## Computed ionisation energy, surface energy and band gap for films with (11-20) faces that contain nitrogen

The following table holds calculated ionisation energy, surface energy and band gap for 9 films with (11-20) faces that contain nitrogen. The unnamed code was used with PBEsol for all of them.

```json
[
  {"crystal": "In2AsN(11-20)", "crystal structure": "P3m1", "film": "3.9 Å", "ionisation energy (eV)": 5.2, "surface energy (J/m²)": 0.317, "band gap (eV)": 1.393},
  {"crystal": "GaAgBrN(11-20)", "crystal structure": "R3m", "film": "8.3 Å", "ionisation energy (eV)": 6.2, "surface energy (J/m²)": 0.403, "band gap (eV)": 0.765},
  {"crystal": "Al3GaP2N2(11-20)", "crystal structure": "P3m1", "film": "3.5 Å", "ionisation energy (eV)": 5.9, "surface energy (J/m²)": 0.496, "band gap (eV)": 2.568},
  {"crystal": "MgCN2(11-20)", "crystal structure": "P6_3/mmc", "film": "8.1 Å", "ionisation energy (eV)": 5.2, "surface energy (J/m²)": 0.789, "band gap (eV)": 3.108},
  {"crystal": "Ca2NCl(11-20)", "crystal structure": "R-3m", "film": "5.4 Å", "ionisation energy (eV)": 2.8, "surface energy (J/m²)": 1.095, "band gap (eV)": 0.668},
  {"crystal": "Al4PN3(11-20)", "crystal structure": "P3m1", "film": "4.9 Å", "ionisation energy (eV)": 5.1, "surface energy (J/m²)": 1.339, "band gap (eV)": 1.390},
  {"crystal": "Y2GaInN4(11-20)", "crystal structure": "R-3m", "film": "8.4 Å", "ionisation energy (eV)": 3.8, "surface energy (J/m²)": 1.851, "band gap (eV)": 0.797},
  {"crystal": "Y3AlN4(11-20)", "crystal structure": "R-3m", "film": "5.0 Å", "ionisation energy (eV)": 3.1, "surface energy (J/m²)": 2.385, "band gap (eV)": 0.235},
  {"crystal": "Sc3AlN4(11-20)", "crystal structure": "R-3m", "film": "6.2 Å", "ionisation energy (eV)": 3.7, "surface energy (J/m²)": 2.639, "band gap (eV)": 1.031}
]
```

No crystal in the table has an ionisation energy above that of GaAgBrN(11-20), which is 6.2 eV. No crystal has one below that of Ca2NCl(11-20), which is 2.8 eV. As a rule, a higher ionisation energy goes with a lower surface energy in this table. The tendency does not hold for Y2GaInN4(11-20) and Ca2NCl(11-20). The ionisation energy of Y2GaInN4(11-20) is 3.8 eV, that of Ca2NCl(11-20) is 2.8 eV. The surface energy of Y2GaInN4(11-20) is 1.851 J/m², that of Ca2NCl(11-20) is 1.095 J/m², so it is higher for Y2GaInN4(11-20). A similar ionisation energy does not mean a similar surface energy. In2AsN(11-20) and Al4PN3(11-20) show this. Their ionisation energies are 5.2 eV and 5.1 eV, their surface energies 0.317 J/m² and 1.339 J/m².